This table collects 11 crystals that contain sulfur together with their volume per atom and density. The values come from calculations with vdW-DF, run in SIESTA 5.4.2. One column is different from the rest: the mean atomic mass follows from the formula and is not a calculated result.

| crystal | structure | volume per atom (Å³) | density (g/cm³) | mean atomic mass (u) |
|---|---|---|---|---|
| FeS | rock salt | 15.61 | 4.68 | 44 |
| ZrSiS | P4/nmm | 17.90 | 4.68 | 50 |
| LaSO | Cmce | 20.66 | 5.01 | 62 |
| Ba3WS6 | Fm-3m | 30.62 | 4.27 | 79 |
| LaAuS2 | Pnnm | 27.20 | 6.10 | 100 |
| Ta2S5 | Cmmm | 25.81 | 4.80 | 75 |
| HgS | P3_221 | 24.20 | 7.98 | 116 |
| Li8Ge2SO7 | Pm | 11.57 | 2.75 | 19 |
| Li4GeS2O2 | Cmcm | 15.14 | 2.39 | 22 |
| Nb3S4 | P6_3/m | 20.31 | 4.75 | 58 |
| NaBS2 | R3m | 19.10 | 2.13 | 24 |

The highest density belongs to HgS (7.98 g/cm³), and the lowest to NaBS2 (2.13 g/cm³). There is a tendency here: a higher density usually goes along with a higher mean atomic mass. The trend is not followed by Nb3S4 and Ba3WS6. The density of Nb3S4 is higher (4.75 g/cm³, against 4.27 g/cm³ for Ba3WS6), while the mean atomic mass of Nb3S4, at 58 u, is lower than the 79 u of Ba3WS6. Why is Ba3WS6 the less dense of the two, even though its atoms are heavier? Each atom takes up more room: 30.62 Å³ against 20.31 Å³ for Nb3S4. Density is the mean atomic mass divided by the volume per atom, so the extra room more than makes up for the extra mass. Here is one more case that breaks the pattern. The density is higher for Li8Ge2SO7 (2.75 g/cm³) than for NaBS2 (2.13 g/cm³), yet the mean atomic mass of Li8Ge2SO7, 19 u, is lower than the 24 u found for NaBS2. You might expect the crystal with heavier atoms to be denser. For NaBS2 and Li8Ge2SO7 it goes the other way, because the atoms of NaBS2 take up more room (19.10 Å³ against 11.57 Å³). Density is simply mean atomic mass divided by volume per atom, so the volume wins here. The crystals that contain oxygen, 3 in all, have a mean density of 3.38 g/cm³, while the other crystals have a mean of 4.92 g/cm³.